Listed here are 8 crystals of space group Pm-3m that contain boron together with their lattice parameter a and maximum zone-centre phonon frequency without LO shift, which were obtained from r2SCAN calculations in VASP. No calculation is involved in the mean atomic mass, which follows from the composition given by the formula.

| crystal | mean atomic mass (u) | a (Å) | max. phonon at Γ, no LO shift (cm⁻¹) |
|---|---|---|---|
| CaB6 | 15 | 4.1397 | 1285 |
| SrB6 | 22 | 4.1911 | 1208 |
| YB6 | 22 | 4.0901 | 1354 |
| BaB6 | 29 | 4.2679 | 1111 |
| LaB6 | 29 | 4.1523 | 1266 |
| CeB6 | 29 | 4.1176 | 1302 |
| Sc3SnB | 53 | 4.6525 | 482 |
| Sc3PbB | 71 | 4.6770 | 474 |

Of all entries, Sc3PbB has the lowest maximum zone-centre phonon frequency without LO shift at 474 cm⁻¹, whereas YB6 reaches 1354 cm⁻¹, the highest maximum zone-centre phonon frequency without LO shift listed. Without exception, the order of the entries by maximum zone-centre phonon frequency without LO shift is the opposite of their order by lattice parameter a. In CaB6 1285 cm⁻¹, SrB6 1208 cm⁻¹, BaB6 1111 cm⁻¹, only one element changes, moving down its group, and the maximum zone-centre phonon frequency without LO shift goes down with each step.